Listed below are 17 crystals that contain aluminium. For each, the effective hole mass and effective electron mass were calculated with mBJ, using VASP 6.6.1. The crystal structures had been relaxed with PBE before these calculations.

```
crystal	structure	hole mass (mₑ)	electron mass (mₑ)
GaAlAs2	R3m	0.2	0.107
Al8Bi2Sb3As3	Fmm2	0.2	0.118
Al3SbAs2	P3m1	0.3	0.148
Al2Ga4As3P3	Cm	0.3	0.164
InAlN2	R3m	0.6	0.215
AlGa2P2N	P3m1	0.3	0.222
Al4AsP3	Amm2	0.4	0.347
Al2Ga2AsP3	Pm	0.3	0.372
Al5Sb2As2P	Cm	0.4	0.413
Al2O3	C2/m	4.3	0.423
YSc2Al2N5	C2/m	0.5	0.437
LuAl2BiO6	R3	1.7	0.501
RbHf2AlO6	P4/mmm	2.9	0.625
AlP3O9	Cc	3.7	0.676
YAlO3	I4/mcm	2.3	0.744
Sc2AlGaN4	Pmm2	0.6	0.935
HfAl2PbO6	Imm2	1.5	1.361
```

Among these crystals, the effective electron mass is largest for HfAl2PbO6 (1.361 mₑ). It is smallest for GaAlAs2 (0.107 mₑ). As a rule, a larger effective hole mass comes with a larger effective electron mass. The trend is clear but not strict. Al2O3 and Sc2AlGaN4 go against this tendency. Al2O3 has the larger effective hole mass of the two (4.3 mₑ against 0.6 mₑ). Yet its effective electron mass is smaller (0.423 mₑ against 0.935 mₑ). A mean effective electron mass of 0.722 mₑ holds for the 6 crystals that contain oxygen. The remaining crystals give a mean of 0.316 mₑ.